### Computed mean nearest-neighbour distance, density of states near the Fermi level and surface energy of films that contain silicon

Below are 8 films that contain silicon with their mean nearest-neighbour distance, density of states near the Fermi level and surface energy. The values were calculated with PBE, using the unnamed plane-wave code.

```
crystal          crystal structure    film  mean nearest-neighbour distance (Å)  DOS within 0.2 eV of the Fermi level (states/eV per atom)  surface energy (J/m²)
ZrTaIr2Si2(100)             Pmn2_1   7.8 Å                               2.4709                                                      0.698                  2.609
Ti2Si3Ge(100)                   C2   4.2 Å                               2.4681                                                      0.630                  1.451
CoNiSiGe(100)                 P2_1   9.2 Å                               2.3012                                                      0.626                  1.118
NiRuSiSn(100)               Pmn2_1   3.7 Å                               2.3738                                                      0.601                  1.215
Ta3SiGe5(001)                   C2  13.5 Å                               2.5939                                                      0.542                  1.678
NbSi2(100)                  I4/mmm   6.6 Å                               2.5566                                                      0.499                  2.226
Ta6SiC5(100)                  C2/m  14.6 Å                               2.1889                                                      0.409                  3.181
SiGe2Pb(11-20)                 R3m  10.6 Å                               2.5135                                                      0.335                  0.567
```

The mean nearest-neighbour distance ranges from 2.1889 Å for Ta6SiC5(100) to 2.5939 Å for Ta3SiGe5(001). In this table the density of states near the Fermi level and the mean nearest-neighbour distance show no clear relation.